We calculated the Debye temperature, shear modulus and band gap of 6 crystals that contain phosphorus with PBEsol in the unnamed plane-wave code, and the table collects the results.

| crystal | structure | elastic Debye temperature (K) | shear modulus (GPa) | band gap (eV) |
|---|---|---|---|---|
| W2P3N | Cm | 436.2 | 93 | 0.0 |
| ScPSe2S2 | C2 | 241.7 | 15 | 0.8 |
| Al3GaSb3P | R3m | 306.7 | 33 | 0.4 |
| GdP | rock salt | 337.5 | 58 | 0.0 |
| Al2Ga4P3N3 | P3m1 | 510.8 | 62 | 0.0 |
| GaP | R-3m | 430.6 | 52 | 0.7 |

A larger band gap tends to go with a lower shear modulus in this table. The tendency does not hold for GaP and Al3GaSb3P. Although GaP has the larger band gap, 0.7 eV compared with 0.4 eV, its shear modulus of 52 GPa is higher than the 33 GPa of Al3GaSb3P.